**Computed change in volume per atom and distance to the site's neighbours for point defects in crystals that contain hafnium**

For 9 point defects in crystals that contain hafnium, the following table gives the change in volume per atom and distance to the site's neighbours as calculated with PBE+D3(BJ) in the unnamed code.

```
crystal,crystal structure,defect,change in volume (%),mean distance to neighbours (Å)
HfS2,CdI2 type,"N-doped, cell of 27 atoms",-2.44,2.0473
Hf2Sn2Se3S5,Cm,"N-doped, cell of 24 atoms",-3.13,2.0637
HfNCl,R-3m,"25% O, +1.6% biaxial strain in the (0001) plane",-5.69,2.4277
Hf3WSe8,Pmm2,"P-doped, cell of 24 atoms",-1.01,2.5286
ZrHf2Se5S,P3m1,"Sc-doped, cell of 63 atoms",-0.68,2.6848
ZrHf2Te3Se3,P3m1,"Ti-doped, cell of 36 atoms",-1.18,2.6971
HfTaTeSe3,Pm,25% Y,2.25,2.7618
HfSeS,Cm,16.7% Sb,-0.42,2.8792
ZrHfTe2Se2,P3m1,"I-doped, cell of 24 atoms",1.45,2.9450
```

Looking down the distance to the site's neighbours column, the largest value belongs to I-doped ZrHfTe2Se2 (2.9450 Å) and the smallest to N-doped HfS2 (2.0473 Å). If you sort the crystals by distance to the site's neighbours, the change in volume per atom generally climbs along with it, if not at every single step. Not all crystals follow this pattern. The distance to the site's neighbours is larger for HfNCl with 25% O (2.4277 Å) than for N-doped HfS2 (2.0473 Å), whereas the change in volume per atom of HfNCl with 25% O (−5.69 %) is smaller than that of N-doped HfS2 (−2.44 %). On average, the distance to the site's neighbours is 2.8013 Å for the 3 crystals that contain tellurium and 2.4386 Å for the rest.